# Table of mean nearest-neighbour distance and minimum direct gap for films with (100) faces that contain nitrogen

Below you'll find 8 films with (100) faces that contain nitrogen with their mean nearest-neighbour distance and minimum direct gap. These are calculated values. The method was PBE, run in VASP 6.6.1.

| crystal | crystal structure | film | mean nearest-neighbour distance (Å) | minimum direct gap (eV) |
|---|---|---|---|---|
| Cs2TeC2SN2(100) | – | 8 Å, Te at the surface | 1.8581 | 3.5 |
| AlNO4(100) | I-4 | 4.6 Å | 1.4146 | 3.2 |
| GaAlN2(100) | Pmn2_1 | 9.5 Å | 1.8712 | 2.3 |
| ZnSiN2(100) | Pna2_1 | 10.6 Å | 1.7748 | 2.0 |
| Sc4InN5(100) | I4/m | 7.2 Å | 2.1188 | 1.6 |
| Al3As2N(100) | I-4m2 | 3.8 Å | 2.1354 | 1.0 |
| YInN2(100) | P4/nmm | 3.4 Å | 2.1806 | 0.7 |
| GaIn2As2N(100) | I-4m2 | 4.0 Å | 2.2775 | 0.3 |

For minimum direct gap, Cs2TeC2SN2(100) is at the top with 3.5 eV. GaIn2As2N(100) is at the bottom with 0.3 eV. Mean nearest-neighbour distance and minimum direct gap mostly move in opposite directions. Where the mean nearest-neighbour distance is larger, the minimum direct gap is usually smaller. Cs2TeC2SN2(100) is one case that doesn't fit. Its mean nearest-neighbour distance of 1.8581 Å is larger than the 1.4146 Å of AlNO4(100). Its minimum direct gap of 3.5 eV is larger than the 3.2 eV of AlNO4(100). Split the table by whether the crystals contain indium. The 3 that do average 0.9 eV in minimum direct gap, the others 2.4 eV.